Comparing formation energy, mean nearest-neighbour distance and density of states near the Fermi level across crystals that contain germanium

This table covers 11 crystals that contain germanium. For each one it gives the formation energy, mean nearest-neighbour distance and density of states near the Fermi level. We calculated these with PBEsol, using GPAW.

```
crystal            formation energy (eV/atom)  mean nearest-neighbour distance (Å)  DOS within 0.2 eV of the Fermi level (states/eV per atom)
SiGeSn2 (C222)                          0.184                                 2.77                                                      0.417
NbReGe4 (C2/m)                         -0.208                                 2.69                                                      0.322
ScInGeSe4 (I-4m2)                      -0.750                                 2.69                                                      0.233
CaAl2Ge2 (P-3m1)                       -0.399                                 2.64                                                      0.124
Al2Ga5Ge (P3m1)                         0.184                                 2.56                                                      0.294
NiMoGe (I4mm)                          -0.030                                 2.49                                                      0.719
GeSn4C (Imm2)                           0.510                                 2.48                                                      0.277
CaBe2Ge2 (P4/nmm)                      -0.311                                 2.47                                                      0.166
W2SiGe3 (Cm)                            0.300                                 2.47                                                      0.511
GePb4C3 (P-4m2)                         1.230                                 2.36                                                      0.181
Co3SiGe (Cmcm)                         -0.271                                 2.29                                                      0.583
```

Looking at the formation energy and the density of states near the Fermi level together, we find no clear relation between them. The 3 crystals that contain silicon have a mean density of states near the Fermi level of 0.504 states/eV per atom. For the rest, the mean is 0.289 states/eV per atom. The density of states near the Fermi level is highest for NiMoGe, at 0.719 states/eV per atom. It is lowest for CaAl2Ge2, at 0.124 states/eV per atom.